For 8 crystals of space group I-4m2, mean nearest-neighbour distance and band gap were calculated with revTPSS using VASP. The results are given below.

```
crystal    mean nearest-neighbour distance (Å)  band gap (eV)
GeSnO4                                    1.94           1.30
SiGe4                                     2.44           0.32
AlIn2As3                                  2.56           0.48
SrCuPdGe2                                 2.64           0.00
GaIn2As3                                  2.56           0.00
AlIn2N3                                   2.05           0.33
SrCuAuGe2                                 2.67           0.00
AlIn2P3                                   2.47           1.40
```

- Series with one element varied down a group: AlIn2N3 0.33 eV, AlIn2P3 1.40 eV, AlIn2As3 0.48 eV. The band gap is not monotonic in this series.
- Band gap and mean nearest-neighbour distance tend to move in opposite directions in this table.
- Compare AlIn2As3 (band gap 0.48 eV, mean nearest-neighbour distance 2.56 Å) with SiGe4 (band gap 0.32 eV, mean nearest-neighbour distance 2.44 Å). Here the crystal with the larger band gap has the larger mean nearest-neighbour distance.
- AlIn2P3 and AlIn2N3 also run counter to the tendency. Of the two, AlIn2P3 has the larger band gap (1.40 eV versus 0.33 eV), while its mean nearest-neighbour distance is larger (2.47 Å versus 2.05 Å).